Every value in the table below is a calculated one: GPAW was used with r2SCAN to obtain the mean nearest-neighbour distance, density of states near the Fermi level and density of 10 crystals that contain silicon.

| crystal | structure | mean nearest-neighbour distance (Å) | DOS within 0.2 eV of the Fermi level (states/eV per atom) | density (g/cm³) |
|---|---|---|---|---|
| Ti3MoSi4 | Pmmm | 2.57 | 0.6 | 5.068 |
| Ir4SiGe3 | Pm | 2.45 | 0.5 | 13.818 |
| NbSiC | P4/nmm | 1.97 | 0.4 | 6.201 |
| Pd3PtSi4 | R3 | 2.48 | 0.3 | 8.900 |
| FeSi | CsCl type | 2.38 | 0.3 | 6.754 |
| HfTaPd2Si4 | Pm | 2.52 | 0.3 | 8.908 |
| Co2PtSi6 | I4/mmm | 2.32 | 0.3 | 6.526 |
| NiPd2PtSi4 | Pm | 2.38 | 0.3 | 8.427 |
| ZrTiWSi6 | P2 | 2.56 | 0.2 | 6.214 |
| Si7C | R3 | 2.10 | 0.1 | 2.715 |

If you compare the density with the mean nearest-neighbour distance crystal by crystal, no clear trend appears.